For 12 crystals with the hcp structure, we calculated the Fermi velocity and density of states near the Fermi level with r2SCAN in VASP, and the results are collected below. Before these calculations, all structures had been relaxed using PBEsol.

```
crystal  mean Fermi velocity (×10⁵ m/s)  DOS within 0.2 eV of the Fermi level (states/eV per atom)
Tc                                 5.37                                                        0.9
Co                                 3.73                                                        0.8
Tb                                 1.42                                                        2.4
Ag                                13.70                                                        0.3
Ti                                 3.26                                                        0.9
Hf                                 4.66                                                        0.6
Ru                                 7.29                                                        0.7
Y                                  2.85                                                        1.8
Ce                                 3.10                                                        2.1
Pd                                 2.41                                                        2.2
Tl                                12.86                                                        0.4
Zr                                 3.42                                                        0.8
```

- Broadly speaking, crystals whose Fermi velocity is higher mostly have a lower density of states near the Fermi level.
- One exception is Tc against Co: Tc has the higher Fermi velocity (5.37 ×10⁵ m/s against 3.73 ×10⁵ m/s), yet its density of states near the Fermi level is higher, at 0.9 states/eV per atom compared with 0.8 states/eV per atom.
- Of all the entries, Tb comes out with the highest density of states near the Fermi level (2.4 states/eV per atom) and Ag with the lowest density of states near the Fermi level (0.3 states/eV per atom).